# Calculated density and volume per atom for crystals with the rock-salt structure

The following table covers 12 crystals with the rock-salt structure and gives their density and volume per atom as calculated with LDA in CP2K. The mean atomic mass does not come from the calculations. It follows directly from the formula.

| crystal | mean atomic mass (u) | density (g/cm³) | volume per atom (Å³) |
|---|---|---|---|
| GeO | 44.31 | 5.83 | 12.63 |
| NaI | 74.95 | 4.00 | 31.10 |
| SnS | 75.38 | 5.43 | 23.06 |
| LaN | 76.46 | 7.06 | 17.99 |
| LaP | 84.94 | 5.35 | 26.36 |
| ZrSb | 106.49 | 7.48 | 23.63 |
| LaAs | 106.92 | 6.33 | 28.03 |
| SnTe | 123.16 | 6.70 | 30.53 |
| LaSb | 130.34 | 6.56 | 32.97 |
| LaTe | 133.25 | 6.86 | 32.26 |
| YBi | 148.94 | 8.46 | 29.24 |
| LaBi | 173.94 | 8.37 | 34.52 |

- YBi tops the table in density with 8.46 g/cm³. NaI sits at the bottom with 4.00 g/cm³.
- The density and the mean atomic mass mostly increase together across the table.
- LaN and LaAs go the other way. LaN has the higher density, 7.06 g/cm³ against 6.33 g/cm³, and still its mean atomic mass is lower, 76.46 u against 106.92 u.
- Density is mean atomic mass divided by volume per atom. For LaAs the volume per atom is 28.03 Å³, against 17.99 Å³ for LaN, and this is enough to make LaAs the less dense crystal although its atoms are heavier.